Crystals of space group P2 that contain oxygen: density, band gap and lattice parameter b

The table lists the density, band gap and lattice parameter b of 9 crystals of space group P2 that contain oxygen, calculated with PBE in VASP. Some of the crystals exist only on paper. The calculations do not settle which can be made.

| crystal | density (g/cm³) | band gap (eV) | b (Å) |
|---|---|---|---|
| LaLuTa2O8 | 8.4 | 4.0 | 5.7140 |
| Co2ReWO8 | 7.8 | 0.0 | 5.6877 |
| HfSiGePbO8 | 7.7 | 1.2 | 5.6482 |
| Hf2TiGeO8 | 6.6 | 3.0 | 5.4784 |
| TaNbAl2O8 | 6.1 | 3.3 | 5.5131 |
| ZrTi2GeO8 | 4.4 | 2.7 | 5.4201 |
| Hf3SiGe2O12 | 4.2 | 4.3 | 6.2323 |
| SiGeSnO6 | 3.3 | 2.8 | 6.0350 |
| ZrSiO4 | 2.7 | 4.9 | 5.6432 |

There is no clear relation between band gap and lattice parameter b in this table. The largest lattice parameter b belongs to Hf3SiGe2O12 and the smallest lattice parameter b to ZrTi2GeO8.